# Calculated band gaps of crystals that contain yttrium

I calculated band gaps for 7 crystals that contain yttrium with PBE, using Quantum ESPRESSO. The results are collected in the table below. Unlike the other values, the mean atomic mass follows from the formula alone.

| crystal | structure | band gap (eV) | mean atomic mass (u) |
|---|---|---|---|
| YAuAs2 | P4/nmm | 0.00 | 108.9 |
| Y4PTe3 | Pm-3m | 0.00 | 96.2 |
| YZnSn | Imma | 0.00 | 91.0 |
| YAlInN3 | I4mm | 0.87 | 45.5 |
| YScGaN3 | Pmmm | 0.90 | 40.9 |
| NaYO2 | I4_1/amd | 4.23 | 36.0 |
| YAlO3 | R3 | 4.24 | 32.8 |

On the whole, a higher mean atomic mass goes with a smaller band gap in this table.